What follows is a table of 9 sheets that contain tin. The band gap, mean nearest-neighbour distance and in-plane Young's modulus in it were calculated at the LDA level with CP2K 2026.2.

| crystal | band gap (eV) | mean nearest-neighbour distance (Å) | in-plane Young's modulus (N/m) |
|---|---|---|---|
| SnO2 | 2.76 | 2.079 | 128.0 |
| ScSnSbS4 | 0.90 | 2.637 | 101.9 |
| ScSnSbSe4 | 0.82 | 2.755 | 95.3 |
| GeSn2S6 | 1.19 | 2.436 | 83.4 |
| ScSnSbTe4 | 0.53 | 2.953 | 82.3 |
| SnSe2 | 0.72 | 2.687 | 67.2 |
| GeSnPI | 1.02 | 2.599 | 66.6 |
| HgSnS2 | 0.41 | 2.530 | 25.0 |
| GeSn2Te6 | 0.00 | 2.853 | 24.0 |

There is a general tendency for the band gap to be larger when the in-plane Young's modulus is higher, but it is a tendency, not a strict rule. For ScSnSbS4 and GeSn2S6, the in-plane Young's modulus is 101.9 N/m and 83.4 N/m, and the band gap is 0.90 eV and 1.19 eV. Here the crystal with the higher in-plane Young's modulus has the smaller band gap, against the tendency. The band gap ranges from 0.00 eV for GeSn2Te6 up to 2.76 eV for SnO2.